Listed below are the band gap and maximum atomic spin moment of 10 crystals of space group R-3, as calculated with r2SCAN in VASP. For the geometry, we used structures that had already been relaxed with PBE. The column with the mean atomic mass needs no calculation, since the formula alone determines it.

```
crystal,mean atomic mass (u),band gap (eV),max. spin moment of an atom (μB)
CaLi3MnN3,20,1.446,1.907
LiRuF6,28,1.931,2.212
TiMnO3,30,1.667,4.457
TiCoO3,31,0.989,2.660
CuSnF6,37,0.000,0.815
Pr2TiAlO6,45,0.000,2.141
La2FeBiO6,64,0.867,4.096
Fe5CuSe6,68,0.000,3.000
V2Te3,97,0.000,2.203
Co2Te3,100,0.000,1.681
```

In most cases, the crystal with the higher mean atomic mass has the smaller band gap. La2FeBiO6 and CuSnF6 go against this tendency. With a mean atomic mass of 64 u, La2FeBiO6 is above CuSnF6 (37 u), while the band gap of La2FeBiO6, 0.867 eV, is larger than that of CuSnF6, 0.000 eV.